Consider the 9 crystals of space group P4/mmm in the table below, whose density, mean nearest-neighbour distance and density of states near the Fermi level have been obtained from PBEsol calculations run in VASP.

```
crystal,density (g/cm³),mean nearest-neighbour distance (Å),DOS within 0.2 eV of the Fermi level (states/eV per atom)
ZnAgH2,6.653,1.89,0.17
LaFe2BiO6,8.364,2.06,0.50
La2Ti2SO5,6.001,2.15,0.37
CdSnSeO2,6.468,2.31,0.21
W2SiN,13.323,2.34,0.75
CdSnO2,7.553,2.42,0.12
Ti2RuMo,8.284,2.66,0.73
TiNb4Ru5,10.129,2.69,1.01
BaPd2Sb2,7.993,2.87,0.40
```

The density ranges from 6.001 g/cm³ for La2Ti2SO5 up to 13.323 g/cm³ for W2SiN. Broadly speaking, the crystals with a higher density of states near the Fermi level are also those with a higher density, though the link is a tendency rather than a rule.

La2Ti2SO5 and CdSnO2 go against this tendency. La2Ti2SO5 has the higher density of states near the Fermi level (0.37 states/eV per atom against 0.12 states/eV per atom), yet its density is lower: 6.001 g/cm³ against 7.553 g/cm³. Averaging the density over the 4 crystals that contain oxygen gives 7.097 g/cm³, compared with 9.276 g/cm³ for the rest.

Whether every crystal in the list can be made is not something these calculations reveal, and some of them exist only on paper.